Calculations with PBE in VASP provide the density and volume per atom of 8 crystals of space group P4mm, which are set out in the table below. The mean atomic mass listed in the table is not a result of the calculations but follows directly from the chemical formula.

| crystal | mean atomic mass (u) | density (g/cm³) | volume per atom (Å³) |
|---|---|---|---|
| Al3NiSi | 33.54 | 3.1 | 17.8 |
| Ti3NiSi4 | 39.33 | 4.6 | 14.2 |
| GaB2As3 | 52.68 | 4.9 | 17.8 |
| La3N | 107.68 | 5.4 | 33.0 |
| In3AuPt | 147.30 | 8.5 | 28.9 |
| LiRu3Os | 100.08 | 9.9 | 16.7 |
| Hf2H5 | 51.72 | 10.3 | 8.3 |
| HgPt3Ru | 177.38 | 11.8 | 24.9 |

- Of all the crystals listed, La3N shows the largest volume per atom (33.0 Å³), while the smallest volume per atom belongs to Hf2H5 (8.3 Å³).
- In most cases, a crystal whose mean atomic mass is higher than that of another also has the larger volume per atom of the two, though some pairs depart from this pattern.
- An exception can be seen in Hf2H5 compared with Al3NiSi, since Hf2H5 has a higher mean atomic mass (51.72 u as opposed to 33.54 u) but a smaller volume per atom (8.3 Å³ as opposed to 17.8 Å³).
- Likewise, HgPt3Ru has a higher mean atomic mass than La3N, with 177.38 u as opposed to 107.68 u, but its volume per atom is smaller: 24.9 Å³ for HgPt3Ru and 33.0 Å³ for La3N.